Point defects in crystals that contain silicon compared by gap between filled and empty levels and maximum atomic spin moment

The table below lists 11 point defects in crystals that contain silicon with their gap between filled and empty levels and maximum atomic spin moment, all calculated with WC in SIESTA 5.4.2. We took structures that had already been relaxed with r2SCAN.

| crystal | crystal structure | defect | gap between filled and empty levels (eV) | max. spin moment of an atom (μB) |
|---|---|---|---|---|
| SiC | wurtzite | V-doped, cell of 36 atoms | 0.000 | 0.9 |
| Mg2Si | antifluorite | Mg-on-Si antisite, cell of 48 atoms | 0.000 | 0.0 |
| Hf2SiSnO8 | I-4m2 | Sn vacancy, cell of 47 atoms | 0.000 | 0.7 |
| Si3Ge3N8 | P-6 | Ge vacancy, cell of 27 atoms | 0.000 | 0.8 |
| In2Si2O7 | C2/m | Hg-doped, cell of 33 atoms | 0.052 | 0.2 |
| Hf3Si3N8 | C2 | N vacancy (site 4 of 4), cell of 27 atoms | 0.000 | 0.4 |
| CaFe2Si4O12 | C2 | N-doped, cell of 38 atoms | 0.536 | 4.0 |
| Si2GeO6 | C2 | Al-doped, cell of 36 atoms | 0.000 | 0.2 |
| Cu2SiS3 | Cmc2_1 | Cl-doped, cell of 36 atoms | 0.144 | 0.3 |
| MgCdSiSnO6 | R3 | Cd-on-Sn antisite, cell of 70 atoms | 0.292 | 0.2 |
| TiSi2GeO8 | Immm | P-doped, cell of 36 atoms | 0.000 | 0.6 |

In this table there is no clear relation between the maximum atomic spin moment and the gap between filled and empty levels. For the maximum atomic spin moment, the range runs from 0.0 μB for the Mg-on-Si antisite in Mg2Si up to 4.0 μB for N-doped CaFe2Si4O12.